For 6 films with (111) faces we compute the work function, mean nearest-neighbour distance and maximum atomic spin moment with r2SCAN in the unnamed plane-wave code. The table gives the values.

| crystal | crystal structure | film | work function (eV) | mean nearest-neighbour distance (Å) | max. spin moment of an atom (μB) |
|---|---|---|---|---|---|
| CoPt3(111) | Cu3Au type | 8.8 Å | 5.284 | 2.6779 | 2.31 |
| MnPt3(111) | Cu3Au type | 9.1 Å | 5.109 | 2.7276 | 4.25 |
| Co(111) | fcc | 12.2 Å | 5.079 | 2.4337 | 1.97 |
| GdScPt6(111) | – | 9 Å, Sc at the surface | 4.846 | 2.8130 | 6.98 |
| GdPt3(111) | – | 9 Å, Gd at the surface | 4.191 | 2.8499 | 7.03 |
| LaGdPt6(111) | – | 9 Å, La at the surface | 3.237 | 2.8453 | 6.99 |

CoPt3(111) gives the largest work function, 5.284 eV. At the other end, LaGdPt6(111) gives 3.237 eV. The table shows a tendency for the maximum atomic spin moment to decrease as the work function increases. CoPt3(111) departs from this tendency. Its work function is larger than that of Co(111) (5.284 eV against 5.079 eV), but its maximum atomic spin moment is larger (2.31 μB against 1.97 μB). The work function barely separates MnPt3(111) (5.109 eV) from Co(111) (5.079 eV), while the maximum atomic spin moment does: 4.25 μB against 1.97 μB. For the 3 crystals that contain gadolinium, the mean work function is 4.091 eV, compared with 5.157 eV for the rest.